## Crystals that contain copper: density of states near the Fermi level and formation energy

11 crystals that contain copper. Columns: density of states near the Fermi level and formation energy. Values calculated with PBE, run in GPAW 26.7.0.

```
crystal	DOS within 0.2 eV of the Fermi level (states/eV per atom)	formation energy (eV/atom)
Al5Cu4Pt (C2/m)	0.236	-0.38
CuBiSe2 (R3m)	0.337	-0.11
TiNi3Cu3W (Pmm2)	0.859	0.08
CuAg2Sn (Pmn2_1)	0.277	0.03
MgCuPCl (I-4m2)	0.456	-0.49
NiCu4 (C2/m)	0.479	0.01
ScCu2IN2 (I-4m2)	0.323	-0.25
AlCu2Mo (P4/mmm)	0.309	0.00
MgCu2 (I4/mmm)	0.315	-0.06
MgCuSbBr (P4/mmm)	0.612	-0.21
In2Cu3PdSn2 (Pm)	0.329	-0.04
```

Of all entries, TiNi3Cu3W has the highest density of states near the Fermi level and Al5Cu4Pt the lowest (0.859 states/eV per atom and 0.236 states/eV per atom). No clear relation between density of states near the Fermi level and formation energy in this table.